Point defects in crystals that contain nickel: calculated change in volume per atom and density of states near the Fermi level

The table below lists the change in volume per atom and density of states near the Fermi level of 11 point defects in crystals that contain nickel, all calculated with PBEsol in VASP 6.6.1.

| crystal | crystal structure | defect | change in volume (%) | DOS within 0.4 eV of the Fermi level (states/eV per atom) |
|---|---|---|---|---|
| Co2NiSi6 | P-3m1 | 16.7% In | 9.610 | 0.3 |
| Ni | hcp | 4.17% Pt | 2.241 | 1.7 |
| NiCu3Ag2Sn2 | Amm2 | 12.5% Bi | 1.563 | 0.4 |
| Fe3Co2Ni3 | P-4m2 | 16.7% Zn | 1.518 | 0.9 |
| Al4NiPtIrRu | Pmmm | Au-doped, cell of 32 atoms | 0.694 | 0.4 |
| Al4NiCu | P3m1 | Ge-doped, cell of 24 atoms | 0.147 | 0.4 |
| NiPd | R-3m | 25% Co | 0.108 | 1.4 |
| MnNi2Sn | Heusler | 25% Sb | 0.041 | 0.6 |
| InFeNi6 | P4/mmm | 4.17% Co | -0.011 | 0.9 |
| Ni4Si3Ge | R3 | 6.25% Fe | -0.711 | 0.4 |
| NiIrSi2 | Pmn2_1 | 12.5% Cu | -0.830 | 0.2 |

Among all entries, the largest change in volume per atom is found for Co2NiSi6 with 16.7% In and the smallest change in volume per atom for NiIrSi2 with 12.5% Cu, with values of 9.610 % and -0.830 % respectively. Neither a rising nor a falling tendency of the density of states near the Fermi level with the change in volume per atom can be made out in these data.